The table lists the shear modulus and lattice parameter a of 17 crystals of space group Pmm2, calculated with LDA in CP2K.

```
crystal        shear modulus (GPa)   a (Å)
HgPb3Te3S                     22.0  4.4223
Mg2Cd2Te2SeS                  15.2  4.3764
Al2GaInSb4                    30.0  4.3707
CdHgTeS                       14.4  4.3447
AlGaIn2Sb2As2                 29.0  4.2581
Zn3HgTe3S                     23.9  4.2372
AlGaSbAs                      37.3  4.1424
Al2In2SbAsP2                  34.6  4.1079
SiGe2Sn                       46.2  4.0544
GaInAsP                       38.6  4.0231
Si4Ge6SnPb                    50.4  4.0028
ZnCdSeS                       23.9  3.9702
Si7Sn                         58.7  3.8982
In3BAs2P2                     30.0  3.8923
SiGe                          61.7  3.8789
AlBSbAs                       53.0  3.7564
B4SbAsP2                     135.1  3.3338
```

B4SbAsP2 has the highest shear modulus in the table (135.1 GPa), CdHgTeS the lowest shear modulus (14.4 GPa). Shear modulus and lattice parameter a tend to run opposite ways: a higher shear modulus mostly means a smaller lattice parameter a. AlGaSbAs is an exception: its shear modulus is higher than that of ZnCdSeS (37.3 GPa against 23.9 GPa), yet its lattice parameter a is larger (4.1424 Å against 3.9702 Å). Likewise, the shear modulus of SiGe2Sn is higher than that of In3BAs2P2 (46.2 GPa against 30.0 GPa), while its lattice parameter a is larger (4.0544 Å against 3.8923 Å). Mean shear modulus: 72.7 GPa for the 3 crystals that contain boron, 34.7 GPa for the rest.